# Table of density of states near the Fermi level and mean nearest-neighbour distance for crystals that contain sulfur

For 12 crystals that contain sulfur, the density of states near the Fermi level and mean nearest-neighbour distance given here come from PBE calculations run in VASP 6.6.1.

```
crystal     structure  DOS within 0.2 eV of the Fermi level (states/eV per atom)  mean nearest-neighbour distance (Å)
ZnPb3Te2S2     P4/mmm                                                      0.258                                 3.03
Y2NbTe2S        P-3m1                                                      0.766                                 2.79
Cs2TaBiS6       Fm-3m                                                      0.798                                 2.73
InAuTeS           R3m                                                      0.084                                 2.57
Y2MgGeS6        P-6m2                                                      0.442                                 2.53
NbPS             Immm                                                      0.588                                 2.48
NaGaCuS3         Imm2                                                      0.439                                 2.38
Cu2AuAsS4       P-42m                                                      0.472                                 2.34
FeS         NiAs type                                                      1.051                                 2.31
CdCu3S4          P3m1                                                      0.743                                 2.30
Li6CS           P-6m2                                                      0.104                                 2.16
MgVSO2         P4/mmm                                                      0.257                                 2.14
```

Among these crystals, the largest mean nearest-neighbour distance belongs to ZnPb3Te2S2 and the smallest mean nearest-neighbour distance to MgVSO2. Knowing the mean nearest-neighbour distance of a crystal here says little about its density of states near the Fermi level. Similar mean nearest-neighbour distances (2.34 Å for Cu2AuAsS4, 2.31 Å for FeS) come here with clearly different densities of states near the Fermi level, 0.472 states/eV per atom and 1.051 states/eV per atom.